# Calculated outward shift of the neighbours and gap between filled and empty levels for point defects in crystals that contain germanium

For each of 10 point defects in crystals that contain germanium, the outward shift of the neighbours and gap between filled and empty levels were calculated with PBE in VASP and entered in the table below.

\begin{tabular}{lrrrr}
\hline
crystal & crystal structure & defect & mean outward shift of neighbours (Å) & gap between filled and empty levels (eV) \\
\hline
Si4Ge & Cm & Ge vacancy (site 2 of 2), cell of 29 atoms & -0.3 & 0.000 \\
SiGeO4 & Pc & O vacancy (site 1 of 4), cell of 23 atoms & -0.2 & 3.931 \\
Si3Ge5Sn2 & I-4m2 & Ge vacancy (site 1 of 3), cell of 29 atoms & -0.2 & 0.000 \\
GeSb2Te2Se2 & – & Te vacancy (3-fold site), sheet, cell of 27 atoms & -0.1 & 0.477 \\
Si4GeSnN8 & Pm & N vacancy (site 1 of 8), cell of 27 atoms & -0.1 & 0.016 \\
SiGe5N8 & I-4 & N vacancy (next to 3 Ge), cell of 27 atoms & -0.1 & 0.000 \\
Si2GeN4 & P2\_1/m & Si-on-Ge antisite, cell of 28 atoms & -0.1 & 3.541 \\
Si4GeC3 & I-42m & C vacancy (site 2 of 2), cell of 31 atoms & 0.0 & 0.072 \\
Mg2GeSnO6 & R3 & Sn-on-Ge antisite, cell of 40 atoms & 0.1 & 2.973 \\
Mg4SiGeO8 & Ima2 & Mg vacancy (site 3 of 4), cell of 27 atoms & 0.1 & 0.000 \\
\hline
\end{tabular}

As far as this table goes, the gap between filled and empty levels does not follow the outward shift of the neighbours in any clear way.